Below are calculated values of the minimum direct gaps for 8 crystals of space group P6_3/mmc. The method throughout was LDA (VWN), run in FLEUR MaX-R8.1. Before these calculations, all structures were relaxed with rVV10. The mean atomic mass is not a calculated result. It follows directly from the formula.

| crystal | mean atomic mass (u) | minimum direct gap (eV) |
|---|---|---|
| WTe2 | 146.3 | 0.89 |
| MoTe2 | 117.0 | 0.93 |
| WSe2 | 113.9 | 1.39 |
| MoSe2 | 84.6 | 1.30 |
| WS2 | 82.7 | 1.66 |
| GaN | 41.9 | 1.58 |
| AlN | 20.5 | 2.58 |
| BN | 12.4 | 3.48 |

Where the mean atomic mass is higher, the minimum direct gap is mostly smaller, though not in every case. It does not hold for WSe2 against MoSe2: mean atomic mass 113.9 u against 84.6 u, but minimum direct gap 1.39 eV against 1.30 eV, so the minimum direct gap of WSe2 is larger.

In the series BN 3.48 eV, AlN 2.58 eV, GaN 1.58 eV, only one element is swapped for the next one down its group, and the minimum direct gap decreases at every step. Averaged over the 3 crystals that contain nitrogen, the minimum direct gap is 2.55 eV. For the remainder the average is 1.23 eV. Minimum direct gap runs from 0.89 eV for WTe2 up to 3.48 eV for BN.